The table below lists the band gaps of 16 crystals of two elements, calculated with HSE06+D3(BJ)-ATM in the unnamed code. Before these calculations, all structures had been relaxed with PBEsol. Mean atomic masses were obtained from the formulas, not from the calculations.

\begin{tabular}{lrr}
\hline
crystal & mean atomic mass (u) & band gap (eV) \\
\hline
Ga2O3 (Pbcn) & 37.49 & 4.2 \\
Y2O3 (Pbcn) & 45.16 & 6.0 \\
SrCl2 (fluorite) & 52.84 & 6.7 \\
Sc2O3 (Pbcn) & 27.58 & 5.4 \\
PtAs2 (Pa-3) & 114.97 & 0.7 \\
AuCl (I4\_1/amd) & 116.21 & 2.3 \\
MgO (wurtzite) & 20.15 & 5.1 \\
SiO2 (C222\_1) & 20.03 & 7.4 \\
PtBi2 (Pa-3) & 204.35 & 0.0 \\
AlN (wurtzite) & 20.49 & 5.5 \\
RuAs2 (Pnnm) & 83.64 & 1.0 \\
Al2O3 (Pbcn) & 20.39 & 7.4 \\
In2O3 (Pbcn) & 55.53 & 2.5 \\
PtP2 (Pa-3) & 85.68 & 1.8 \\
ZnO (wurtzite) & 40.69 & 2.5 \\
AuBr (I4\_1/amd) & 138.44 & 2.5 \\
\hline
\end{tabular}

There is a tendency for the band gap to be smaller where the mean atomic mass is higher. This does not hold for SrCl2 and MgO. The mean atomic mass of SrCl2 is higher (52.84 u against 20.15 u), while its band gap is larger (6.7 eV against 5.1 eV). A mean band gap of 0.8 eV holds for the 3 crystals that contain platinum, against 4.5 eV for all others.